The table below lists the minimum direct gap and effective electron mass of 6 crystals of space group Cm, all calculated with mBJ in VASP. Before these calculations, the structures had been relaxed with another method, HSE06.

| crystal | minimum direct gap (eV) | electron mass (mₑ) |
|---|---|---|
| Ag2HgSiTe3Se | 0.74 | 0.14 |
| Ag2HgSiTe3S | 0.97 | 0.19 |
| Ag2HgSiTe3O | 1.23 | 0.21 |
| Al4Sb2AsP | 1.65 | 0.40 |
| LaY2Sc3O9 | 4.64 | 1.44 |
| LaLu3Y2O9 | 5.02 | 2.09 |

LaLu3Y2O9 stands out with the largest effective electron mass in the table (2.09 mₑ), while the smallest effective electron mass belongs to Ag2HgSiTe3Se (0.14 mₑ). Sorted by minimum direct gap, the crystals appear in exactly the order they take when sorted by effective electron mass. There is no exception here. For Ag2HgSiTe3O 0.21 mₑ, Ag2HgSiTe3S 0.19 mₑ, Ag2HgSiTe3Se 0.14 mₑ, where one element is replaced by the next one down the same group, the effective electron mass goes down at each step. Taking the mean effective electron mass of the 3 crystals that contain tellurium gives 0.18 mₑ, and the same mean for all the others gives 1.31 mₑ.